Below are the minimum direct gaps for 7 crystals of space group Pbam, calculated with HSE06 as implemented in the unnamed plane-wave code. The geometries used here come from an earlier relaxation with r2SCAN. The mean atomic mass column comes straight from the chemical formula rather than from the calculations.

| crystal | mean atomic mass (u) | minimum direct gap (eV) |
|---|---|---|
| Nb2Se5 | 82.95 | 0.504 |
| Nb2S5 | 49.44 | 0.953 |
| Cd2SnO4 | 58.22 | 2.095 |
| Pb3O4 | 97.94 | 2.588 |
| Nb2O5 | 37.97 | 4.035 |
| Ca2SnO4 | 37.55 | 4.569 |
| Mg2SnO4 | 33.05 | 4.750 |

Crystals with a larger minimum direct gap tend to have a lower mean atomic mass, though the trend is not strict. One pair that goes against the trend is Pb3O4 and Nb2S5. The minimum direct gap is 2.588 eV for Pb3O4 and 0.953 eV for Nb2S5, while the mean atomic mass is 97.94 u and 49.44 u, so the mean atomic mass of Pb3O4 is higher despite its larger minimum direct gap. Averaged over the 3 entries that contain tin, the minimum direct gap is 3.805 eV, while the remaining crystals average 2.020 eV. Of all the entries, Mg2SnO4 shows the largest minimum direct gap (4.750 eV) and Nb2Se5 the smallest (0.504 eV).